This table covers 6 crystals with the zinc-blende structure that contain nitrogen. For each crystal it gives the mean nearest-neighbour distance, bulk modulus and maximum zone-centre phonon frequency without LO shift. The values come from calculations with LDA, run in Quantum ESPRESSO.

```
crystal  mean nearest-neighbour distance (Å)  bulk modulus (GPa)  max. phonon at Γ, no LO shift (cm⁻¹)
BN                                     1.551                 401                                  1068
AlN                                    1.883                 211                                   669
TiN                                    1.955                 228                                   585
GaN                                    1.931                 202                                   553
InN                                    2.138                 149                                   468
NbN                                    2.033                 256                                   468
```

Among these crystals, the mean nearest-neighbour distance is largest for InN (2.138 Å). It is smallest for BN (1.551 Å). In most cases, the crystal with the larger mean nearest-neighbour distance has the lower maximum zone-centre phonon frequency without LO shift.

Compare TiN with GaN. The mean nearest-neighbour distance is larger for TiN (1.955 Å against 1.931 Å). The maximum zone-centre phonon frequency without LO shift is higher for TiN (585 cm⁻¹ against 553 cm⁻¹). This runs against the tendency. Take BN 1.551 Å, AlN 1.883 Å, GaN 1.931 Å, InN 2.138 Å. These crystals differ in one element only, which moves down its group. The mean nearest-neighbour distance rises every time.